# A comparison of density of states near the Fermi level, net spin moment per atom, volume per atom and degree of spin polarisation near the Fermi level in crystals that contain boron

For each of 18 crystals that contain boron, the density of states near the Fermi level, net spin moment per atom, volume per atom and degree of spin polarisation near the Fermi level given in the table were obtained from PBE calculations carried out with VASP 6.6.1.

| crystal | DOS within 0.2 eV of the Fermi level (states/eV per atom) | net moment per atom (μB) | volume per atom (Å³) | degree of spin polarisation (%) |
|---|---|---|---|---|
| CoBC (P-6m2) | 1.016 | 0.552 | 7.75 | 86.9 |
| Al2FeB6 (R-3m) | 0.157 | 0.218 | 8.21 | 72.6 |
| FeCoB2 (P2_1/m) | 0.649 | 0.266 | 7.85 | 67.0 |
| MnFe3B4 (Pm) | 0.615 | 0.691 | 8.06 | 65.6 |
| FeBC (P-6m2) | 0.310 | 0.905 | 7.94 | 63.6 |
| FeCoB2 (Pmc2_1) | 0.546 | 0.273 | 7.85 | 60.7 |
| Fe3OsB4 (Pm) | 0.717 | 0.554 | 8.59 | 57.7 |
| Co3NiB2 (Fmm2) | 1.204 | 0.450 | 8.67 | 52.9 |
| FePt3B2 (Fmm2) | 0.708 | 0.434 | 11.83 | 43.7 |
| Fe2BSb (P2_1) | 0.669 | 0.914 | 13.95 | 39.9 |
| CoNiB (Fmmm) | 0.845 | 0.225 | 8.69 | 25.0 |
| FeCoB (Fmmm) | 0.768 | 0.979 | 8.84 | 23.9 |
| TiFe3B4 (Pm) | 0.602 | 0.623 | 8.70 | 22.6 |
| Fe3NiB4 (Cm) | 0.626 | 0.207 | 7.96 | 20.7 |
| FeNiB (Fmmm) | 0.790 | 0.635 | 8.91 | 16.4 |
| Hf4Cr2BN (P-3m1) | 0.874 | 0.543 | 15.80 | 6.0 |
| Zr2FeB2 (P4/mbm) | 0.363 | 0.058 | 12.70 | 1.2 |
| MgFeB4 (P6/mmm) | 0.428 | 0.378 | 8.59 | 0.9 |

Taken across the table, net spin moment per atom and density of states near the Fermi level vary without any evident pattern between them.